## The maximum atomic spin moment and density of crystals that contain gold

Here we turn to 10 crystals that contain gold, whose maximum atomic spin moment and density were calculated with PBEsol. All calculations were made in VASP 6.6.1, and the table below sets out the results.

```
crystal        structure  max. spin moment of an atom (μB)  density (g/cm³)
CoAgAu2Sn4          P2/m                             0.324             10.4
In3CoAu2            P3m1                             1.447             11.4
VAu3          Cu3Au type                             2.481             16.1
FeNiAu2           P4/mmm                             2.967             14.9
NdAuPb          P6_3/mmc                             3.229             12.3
Mn2InAu           P4/mmm                             3.506             10.8
MnInNiAu           F-43m                             3.687             11.5
Eu2AuPt          Heusler                             6.513             12.6
Gd2AuAs4           P-4m2                             6.770              9.0
GdAuSn      half-Heusler                             6.804             10.5
```

The largest maximum atomic spin moment in the table belongs to GdAuSn (6.804 μB), the smallest to CoAgAu2Sn4 (0.324 μB). One looks in vain here for a clear link between the maximum atomic spin moment and the density.